Using VASP 6.6.1 at the LAK level, we calculated the minimum direct gaps of 7 crystals of space group C2/m that contain oxygen. The results are tabulated below. These calculations start from structures that had already been relaxed with r2SCAN. The mean atomic mass in the table is not a calculated result but follows directly from the chemical formula.

| crystal | mean atomic mass (u) | minimum direct gap (eV) |
|---|---|---|
| Al2O3 | 20 | 6.2 |
| HfO2 | 70 | 6.0 |
| ZrO2 | 41 | 5.3 |
| Sr2TaInO6 | 57 | 4.9 |
| Ta2O5 | 63 | 4.0 |
| TiO2 | 27 | 3.6 |
| GaInCu2O4 | 47 | 1.2 |

The largest minimum direct gap in the table belongs to Al2O3, at 6.2 eV, and the smallest to GaInCu2O4, at 1.2 eV. There is no obvious connection between the minimum direct gap and the mean atomic mass of these crystals. A steady rise in the minimum direct gap is seen when a single element is taken down its group: TiO2 3.6 eV, ZrO2 5.3 eV, HfO2 6.0 eV.